Computed band gaps of crystals that contain lutetium

We calculated the band gaps of 9 crystals that contain lutetium with HSE06. The runs were done in VASP. The table below collects the results. Structural relaxation preceded these calculations and used r2SCAN. The mean atomic mass follows from the composition. It is not an output of the calculations.

\begin{tabular}{lrrr}
\hline
crystal & structure & mean atomic mass (u) & band gap (eV) \\
\hline
La3Lu4ScS12 & Pm & 77.3 & 3.06 \\
LuScC3N6 & Cm & 30.9 & 3.19 \\
LuBO3 & R-3c & 46.8 & 7.01 \\
LuVO4 & I4\_1/a & 48.3 & 4.18 \\
LuNbPb2O6 & P4/mmm & 77.8 & 2.24 \\
LuNiSb & half-Heusler & 118.5 & 0.39 \\
LuScTa2O8 & P2 & 59.2 & 5.78 \\
LuScTa2O8 & C2 & 59.2 & 5.45 \\
LaLu2ScS6 & Pmn2\_1 & 72.6 & 3.00 \\
\hline
\end{tabular}

In most cases, the crystals with a higher mean atomic mass have a smaller band gap. An exception appears for LuScTa2O8 (P2) and LuScC3N6. Their mean atomic masses are 59.2 u and 30.9 u, so the mean atomic mass of LuScTa2O8 (P2) is higher. Their band gaps are 5.78 eV and 3.19 eV, so the band gap of LuScTa2O8 (P2) is larger.